### Results for crystals of four elements: densities of states near the Fermi level

For 13 crystals of four elements, the table gives the densities of states near the Fermi level as calculated with LDA in SIESTA 5.4.2. The geometries come from an earlier relaxation with PBE. The mean atomic mass comes from the formula, not from the calculations.

```json
[
  {"crystal": "Zr2HfCN2", "structure": "I4mm", "DOS within 0.2 eV of the Fermi level (states/eV per atom)": 0.3, "mean atomic mass (u)": 67},
  {"crystal": "CoPdSeO", "structure": "R3m", "DOS within 0.2 eV of the Fermi level (states/eV per atom)": 0.7, "mean atomic mass (u)": 65},
  {"crystal": "CoPdPtRu", "structure": "Pmmm", "DOS within 0.2 eV of the Fermi level (states/eV per atom)": 1.7, "mean atomic mass (u)": 115},
  {"crystal": "Ta2Si3Ge3C2", "structure": "R3m", "DOS within 0.2 eV of the Fermi level (states/eV per atom)": 0.5, "mean atomic mass (u)": 69},
  {"crystal": "HfTiMoN3", "structure": "Imm2", "DOS within 0.2 eV of the Fermi level (states/eV per atom)": 0.4, "mean atomic mass (u)": 61},
  {"crystal": "Ni3PtSi2Ge2", "structure": "Pm", "DOS within 0.2 eV of the Fermi level (states/eV per atom)": 0.3, "mean atomic mass (u)": 72},
  {"crystal": "Li2IrOsO6", "structure": "R-3", "DOS within 0.2 eV of the Fermi level (states/eV per atom)": 0.4, "mean atomic mass (u)": 49},
  {"crystal": "LiZrNbCu", "structure": "Pmm2", "DOS within 0.2 eV of the Fermi level (states/eV per atom)": 0.8, "mean atomic mass (u)": 64},
  {"crystal": "MgCd2SnO4", "structure": "P3m1", "DOS within 0.2 eV of the Fermi level (states/eV per atom)": 0.1, "mean atomic mass (u)": 54},
  {"crystal": "Pd2Ir2Si3Ge", "structure": "Pm", "DOS within 0.2 eV of the Fermi level (states/eV per atom)": 0.2, "mean atomic mass (u)": 94},
  {"crystal": "NaLiHg2Te2", "structure": "P-3m1", "DOS within 0.2 eV of the Fermi level (states/eV per atom)": 0.4, "mean atomic mass (u)": 114},
  {"crystal": "Si3Sn2Pb2C3", "structure": "R3m", "DOS within 0.2 eV of the Fermi level (states/eV per atom)": 0.3, "mean atomic mass (u)": 77},
  {"crystal": "Mg2ScTaS6", "structure": "Fm-3m", "DOS within 0.2 eV of the Fermi level (states/eV per atom)": 0.4, "mean atomic mass (u)": 47}
]
```

In the table, the highest density of states near the Fermi level belongs to CoPdPtRu (1.7 states/eV per atom) and the lowest density of states near the Fermi level to MgCd2SnO4 (0.1 states/eV per atom). No evident pattern links the density of states near the Fermi level to the mean atomic mass among these crystals. A mean density of states near the Fermi level of 0.9 states/eV per atom holds for the 3 crystals that contain palladium, and one of 0.4 states/eV per atom for the others.